Sheets that contain tin: electron affinity, minimum direct gap and ionisation energy

The table lists the electron affinity, minimum direct gap and ionisation energy of 6 sheets that contain tin. All values were calculated with LDA in PySCF 2.15.1. All structures had already been relaxed with rVV10. This is a different method from the one used for the values.

\begin{tabular}{lrrrr}
\hline
crystal & form & electron affinity (eV) & minimum direct gap (eV) & ionisation energy (eV) \\
\hline
SnS & 2 layers & 3.74 & 1.43 & 4.9 \\
SnSb2Te4 & 2 layers & 3.90 & 0.30 & 4.2 \\
SnBiSbTe4 & 2 layers & 4.72 & 0.44 & 5.2 \\
GeSnI2Br2 & 3 layers & 4.76 & 1.76 & 6.4 \\
PtSnSe4 & 2 layers & 4.90 & 0.95 & 5.5 \\
GeSnBi4S8 & 2 layers & 5.80 & 0.60 & 6.4 \\
\hline
\end{tabular}

SnBiSbTe4 and GeSnI2Br2 have nearly the same electron affinity, 4.72 eV and 4.76 eV. Their ionisation energy differs clearly, with 5.2 eV against 6.4 eV. Crystals with a larger electron affinity mostly have a higher ionisation energy as well. SnSb2Te4 and SnS form an exception. SnSb2Te4 has the larger electron affinity of the two, with 3.90 eV against 3.74 eV. Its ionisation energy, however, is lower, with 4.2 eV against 4.9 eV.